## Computed values of minimum direct gaps in crystals of space group Cm

VASP 6.6.1 was used with HSE06 to calculate minimum direct gaps. The calculations cover 12 crystals of space group Cm. The table below gives the results. The calculations start from structures that had already been relaxed with r2SCAN. The column for mean atomic mass does not come from the calculations. It is derived from the formula of each crystal.

```
crystal     minimum direct gap (eV)  mean atomic mass (u)
ScAl3O6                       6.241                  22.2
MgTiS3                        0.822                  33.7
YGaIn4N6                      1.652                  58.5
Al2AsP                        2.569                  40.0
AlB3PN3                       2.003                  16.6
Si5SnC6                       3.487                  27.6
Al2InBiP2                     1.165                  73.3
NbVO5                         3.397                  32.0
LaNb2AlO8                     4.619                  40.0
ZrTi2Pb3O9                    3.918                  63.5
Li4Nb4SO7                     2.288                  34.0
Ga8AsP7                       2.254                  53.1
```

No clear tendency links the minimum direct gap to the mean atomic mass in these data.